A table of gap between filled and empty levels and defect formation energy for point defects in crystals that contain selenium

We begin with a table of 10 point defects in crystals that contain selenium. It shows the gap between filled and empty levels and defect formation energy of each crystal, calculated in VASP with PBEsol.

```json
[
  {"crystal": "Ga4TeSeS2", "crystal structure": "–", "defect": "Ga vacancy (next to 1 Ga, 2 S and 1 Se), sheet, cell of 31 atoms", "gap between filled and empty levels (eV)": 0.000, "defect formation energy (eV)": 2.622},
  {"crystal": "Mg4Hg2Te3Se3", "crystal structure": "P3m1", "defect": "Mg-on-Hg antisite (next to 4 Te), cell of 48 atoms", "gap between filled and empty levels (eV)": 0.000, "defect formation energy (eV)": -1.396},
  {"crystal": "Ga4SnSe7", "crystal structure": "Pc", "defect": "Ga vacancy (site 3 of 4), cell of 23 atoms", "gap between filled and empty levels (eV)": 0.000, "defect formation energy (eV)": 2.734},
  {"crystal": "Sn3Pb3Te2SeS3", "crystal structure": "Cm", "defect": "S vacancy (site 1 of 2), cell of 35 atoms", "gap between filled and empty levels (eV)": 0.071, "defect formation energy (eV)": 1.971},
  {"crystal": "Sb4Se5S", "crystal structure": "–", "defect": "Se vacancy (site 2 of 3), sheet, cell of 19 atoms", "gap between filled and empty levels (eV)": 0.260, "defect formation energy (eV)": 1.311},
  {"crystal": "Zn2Cd4Se3S3", "crystal structure": "P3m1", "defect": "Se vacancy (next to 4 Cd), cell of 35 atoms", "gap between filled and empty levels (eV)": 0.774, "defect formation energy (eV)": 2.224},
  {"crystal": "Mg6Te4SeS", "crystal structure": "C2/m", "defect": "S interstitial, cell of 37 atoms", "gap between filled and empty levels (eV)": 0.804, "defect formation energy (eV)": 0.376},
  {"crystal": "GaSe", "crystal structure": "–", "defect": "Se vacancy, sheet, cell of 31 atoms", "gap between filled and empty levels (eV)": 1.435, "defect formation energy (eV)": 2.205},
  {"crystal": "MgCdSeS", "crystal structure": "Pmm2", "defect": "S-on-Se antisite (site 1 of 3), cell of 24 atoms", "gap between filled and empty levels (eV)": 1.553, "defect formation energy (eV)": -0.375},
  {"crystal": "Mg2Zn2SeS3", "crystal structure": "P3m1", "defect": "S vacancy (next to 1 Mg and 3 Zn), cell of 31 atoms", "gap between filled and empty levels (eV)": 1.937, "defect formation energy (eV)": 3.856}
]
```

The defect formation energy does not follow the gap between filled and empty levels in any clear way here. The 4 crystals that contain magnesium have a mean defect formation energy of 0.615 eV, while the others have a mean of 2.178 eV. The defect formation energy ranges from -1.396 eV for the Mg-on-Hg antisite in Mg4Hg2Te3Se3 to 3.856 eV for the S vacancy in Mg2Zn2SeS3.